Listing of change in volume per atom and distance to the site's neighbours for nitrogen-doped crystals that contain oxygen

The change in volume per atom and distance to the site's neighbours of 9 nitrogen-doped crystals that contain oxygen follow, all computed in VASP with PBE.

| crystal | crystal structure | defect | change in volume (%) | mean distance to neighbours (Å) |
|---|---|---|---|---|
| Ag2PdP2O7 | C2/c | N-doped, cell of 24 atoms | −1.9 | 1.6172 |
| AlAuO2 | R-3m | N-doped, cell of 28 atoms | −0.3 | 1.9455 |
| HgGeO3 | R32 | N-doped, cell of 30 atoms | 0.0 | 2.0059 |
| TaAlPb2O6 | P4/mmm | N-doped, cell of 30 atoms | 0.3 | 2.0255 |
| HfTiO4 | I-4m2 | N-doped, cell of 30 atoms | 0.4 | 2.0907 |
| ReWO6 | P4/mmm | N-doped, cell of 32 atoms | 0.4 | 1.8311 |
| BaZrO3 | I4/mcm | N-doped, cell of 30 atoms | 0.5 | 2.1576 |
| WO3 | ReO3 type | N-doped, cell of 32 atoms | 0.6 | 1.9318 |
| K2Si2Pb2O7 | P-3 | N-doped, cell of 26 atoms | 0.6 | 1.7330 |

No clear trend links change in volume per atom to distance to the site's neighbours in this table. Of all entries, N-doped BaZrO3 has the largest distance to the site's neighbours, 2.1576 Å, and N-doped Ag2PdP2O7 the smallest, 1.6172 Å.